Computed density, formation energy and volume per atom of crystals of space group Cmcm

We calculated the density, formation energy and volume per atom of 17 crystals of space group Cmcm with PBEsol in SIESTA, and the table collects the results. The formula alone fixes the mean atomic mass, so this column is not a calculated result.

\begin{tabular}{lrrrr}
\hline
crystal & density (g/cm³) & formation energy (eV/atom) & volume per atom (Å³) & mean atomic mass (u) \\
\hline
TaSbSe5 & 3.6 & 0.07 & 45.6 & 100 \\
BaSn & 5.6 & -0.82 & 38.3 & 128 \\
K4P3 & 2.0 & -0.46 & 29.3 & 36 \\
Na2PdAs2 & 4.5 & -0.41 & 22.3 & 60 \\
BaFe2Se3 & 6.2 & -0.76 & 21.6 & 81 \\
RbAuO2 & 6.1 & -0.83 & 21.5 & 79 \\
FeBi & 10.9 & 0.50 & 20.1 & 132 \\
ZrSi & 5.7 & -1.04 & 17.3 & 60 \\
HfSi & 10.3 & -0.92 & 16.7 & 103 \\
Cu2AuSn & 11.8 & -0.03 & 15.6 & 111 \\
MnAl6 & 3.4 & -0.17 & 15.1 & 31 \\
NaAuO2 & 7.0 & -0.75 & 14.8 & 63 \\
TiSi & 4.3 & -0.86 & 14.6 & 38 \\
LaCN2F & 5.0 & -1.83 & 13.1 & 40 \\
SrLaCuO4 & 6.5 & -2.51 & 12.9 & 51 \\
HfTa2C3 & 14.1 & -0.86 & 11.3 & 96 \\
NaNiF3 & 4.2 & -2.32 & 10.9 & 28 \\
\hline
\end{tabular}

HfTa2C3 has the highest density in the table, 14.1 g/cm³, and K4P3 the lowest, 2.0 g/cm³. The mean atomic mass and the density tend to rise together: a higher mean atomic mass usually means a higher density. The tendency does not hold for TaSbSe5 and SrLaCuO4. Although TaSbSe5 has the higher mean atomic mass, 100 u compared with 51 u, its density of 3.6 g/cm³ is lower than the 6.5 g/cm³ of SrLaCuO4. Although the atoms of TaSbSe5 are heavier, it is the less dense of the two. Its atoms take up more room: the volume per atom is 45.6 Å³, against 12.9 Å³ for SrLaCuO4. Density is mean atomic mass over volume per atom, so the volume difference outweighs the mass difference. Replacing one element by the next one down its group raises the density each time: TiSi 4.3 g/cm³, ZrSi 5.7 g/cm³, HfSi 10.3 g/cm³.